**Calculated lattice parameter b and lattice parameter c of crystals of space group Immm that contain oxygen**

Below are the lattice parameter b and lattice parameter c of 8 crystals of space group Immm that contain oxygen. The values come from TM calculations done in VASP, not from measurement.

```
crystal	b (Å)	c (Å)
IrW3O8	6.9416	6.98
SiSnPb2O8	6.7550	6.77
Hf3SiO8	6.5701	6.64
Hf2SiSnO8	6.6047	6.60
Hf3GeO8	6.6937	6.70
SiGe2SnO8	6.2634	6.40
Hf3SnO8	6.7983	6.84
Hf3TiO8	6.7490	6.76
```

At the top of the range in lattice parameter c sits IrW3O8 with 6.98 Å, and at the bottom SiGe2SnO8 with 6.40 Å. As a rule, the lattice parameter b tends to be larger where the lattice parameter c is larger. Compare Hf3SiO8 and Hf2SiSnO8: Hf3SiO8 has a larger lattice parameter c, 6.64 Å against 6.60 Å, and still its lattice parameter b of 6.5701 Å is smaller than the 6.6047 Å of Hf2SiSnO8. The mean lattice parameter c is 6.60 Å among the 4 crystals that contain silicon and 6.82 Å among all others.